Listed below are the calculated mean nearest-neighbour distance and surface energy of 7 films with (110) faces. All values come from PBEsol calculations carried out in the unnamed plane-wave code.

| crystal | crystal structure | film | mean nearest-neighbour distance (Å) | surface energy (J/m²) |
|---|---|---|---|---|
| CoSi2(110) | fluorite | 3.8 Å | 2.2641 | 1.9 |
| CoNiRuGe6(110) | Imm2 | 6.6 Å | 2.4191 | 0.9 |
| LiAsSe2(110) | C2/m | 5.4 Å | 2.4241 | 0.1 |
| NiCu(110) | P4/mmm | 5.2 Å | 2.4374 | 2.3 |
| AlFe(110) | CsCl type | 10.3 Å | 2.4454 | 2.3 |
| Ti(110) | fcc | 14.3 Å | 2.7911 | 2.1 |
| GaIn(110) | CsCl type | 15.0 Å | 3.0010 | 0.4 |

Within this table, the surface energy and the mean nearest-neighbour distance appear to be unrelated.